**Numerical results for crystals of space group P-3m1: elastic constant C13, elastic constant C44 and Young's modulus**

Listed below are 16 crystals of space group P-3m1 with their elastic constant C13, elastic constant C44 and Young's modulus, calculated in UPET 0.3.1 at the PET-OMat-S level.

```
crystal       C13 (GPa)  C44 (GPa)  Young's modulus (GPa)
Cs4AgRhC4          5.42          2                     24
LiMg2              9.13         14                     39
HfPdTe4           12.13          8                     33
Mg3Bi2            23.96         14                     34
Mg3TeSe2          32.39         36                     89
Pb3SeS2           37.52         39                     64
In3Ag5            43.98          6                     30
Ge3C              46.25         41                    109
TaAl5Si2C4        50.84         25                    142
NiAgSn2           55.92         33                     72
NiAg              80.85         28                    100
Fe3Co4Ni2Sn3     105.38         23                     68
Al6Co2AgIr3      111.21         48                    131
Ti2AlN3          130.14        176                    431
CrMo3N4          193.18        204                    476
Ta2WC3           259.23        219                    435
```

The elastic constant C44 and the Young's modulus tend to rise together: where the elastic constant C44 is higher, the Young's modulus is mostly higher as well. Pb3SeS2 and TaAl5Si2C4 depart from this tendency. The elastic constant C44 of Pb3SeS2 is higher (39 GPa against 25 GPa), but its Young's modulus is lower (64 GPa against 142 GPa).